Calculated Sommerfeld coefficient, quasiparticle mass enhancement and maximum lasting d-shell moment of crystals that contain titanium

Calculated with PBEsol+DMFT in w2dynamics, the Sommerfeld coefficient, quasiparticle mass enhancement and maximum lasting d-shell moment of 10 crystals that contain titanium are collected in the table below. All calculations start from structures previously relaxed with r2SCAN. The calculations assume a paramagnet at 600 K. The column of mean atomic mass needs no calculation, since it follows from the formula.

| crystal | Sommerfeld coefficient γ (mJ/(K²·mol of atoms)) | mean atomic mass (u) | mass enhancement | max. lasting moment of a d shell (μB) |
|---|---|---|---|---|
| TiVN2 (P-3m1) | 3.093 | 31.71 | 1.8 | 0.921 |
| TiTaPb2O6 (P4/mmm) | 0.948 | 73.92 | 1.4 | 0.269 |
| TiNi4Ge3 (Im-3m) | 2.667 | 62.57 | 1.3 | 0.275 |
| Ti3N (P6_322) | 1.039 | 39.40 | 1.2 | 0.104 |
| ZrTi3N4 (I4/mmm) | 1.201 | 36.36 | 1.2 | 0.108 |
| Ti2SiGe (Pmc2_1) | 0.629 | 49.11 | 1.1 | 0.047 |
| TiSe2 (rutile) | 0.187 | 68.60 | 1.1 | 0.036 |
| TiSi2 (Fddd) | 0.969 | 34.68 | 1.1 | 0.062 |
| TiTaN (P4/nmm) | 0.917 | 80.94 | 1.1 | 0.079 |
| TiTa2AlC2 (P6_3/mmc) | 0.590 | 76.80 | 1.0 | 0.000 |

At 1.8, the quasiparticle mass enhancement of TiVN2 is the largest in the set. That of TiTa2AlC2, 1.0, is the smallest. Where the maximum lasting d-shell moment is larger, the quasiparticle mass enhancement is usually larger too. The tendency does not hold for TiNi4Ge3 and TiTaPb2O6. Of the two, TiNi4Ge3 has the larger maximum lasting d-shell moment (0.275 μB against 0.269 μB), while its quasiparticle mass enhancement is smaller: 1.3 against 1.4.